Table of formation energy, Grüneisen parameter and entropy at 298 K for crystals of space group P-43m that contain antimony

Below are calculated values of the formation energy, Grüneisen parameter and entropy at 298 K for 12 crystals of space group P-43m that contain antimony. The method is PBEsol, and the program is VASP.

\begin{tabular}{lrrr}
\hline
crystal & formation energy (eV/atom) & Grüneisen parameter at 300 K & entropy at 298 K (J/(K·mol of atoms)) \\
\hline
AlIn3Sb4 & -0.077 & 0.556 & 41.6 \\
In4SbAs3 & -0.147 & 0.616 & 40.6 \\
In4SbP3 & -0.129 & 0.620 & 35.6 \\
AlGa3Sb4 & -0.116 & 0.675 & 37.3 \\
Ga4Sb3P & -0.145 & 0.698 & 36.1 \\
In4SbN3 & 0.282 & 0.790 & 31.2 \\
Nb4Fe4SbAs3 & -0.529 & 1.620 & 25.9 \\
TaNb3Ru4Sb4 & -0.402 & 1.622 & 30.8 \\
Mg4Cu4Sn3Sb & -0.232 & 1.684 & 34.2 \\
Mg4Ag4BiSb3 & -0.227 & 1.839 & 40.4 \\
Mg4AgAu3Sb4 & -0.401 & 1.862 & 39.5 \\
Mg4Ag4Sb3As & -0.242 & 1.912 & 39.4 \\
\hline
\end{tabular}

As a tendency, the Grüneisen parameter is smaller in crystals whose formation energy is higher. This does not hold for every pair. In4SbN3 and In4SbAs3 go against this tendency. The formation energy of In4SbN3 is higher, 0.282 eV/atom against −0.147 eV/atom. Yet its Grüneisen parameter is larger, 0.790 against 0.616. The tendency also fails for Mg4Ag4BiSb3 and Nb4Fe4SbAs3. Of the two, Mg4Ag4BiSb3 has the higher formation energy, −0.227 eV/atom against −0.529 eV/atom. Even so, its Grüneisen parameter of 1.839 is larger than the value of 1.620 for Nb4Fe4SbAs3. Of all crystals in the table, In4SbN3 has the highest formation energy, at 0.282 eV/atom. The lowest formation energy belongs to Nb4Fe4SbAs3, at −0.529 eV/atom. The formation energy averages −0.018 eV/atom over the 4 crystals that contain indium. Over the rest it averages −0.287 eV/atom. Along In4SbN3 0.282 eV/atom, In4SbP3 −0.129 eV/atom, In4SbAs3 −0.147 eV/atom, one element is replaced by the next one down its group. Each step lowers the formation energy.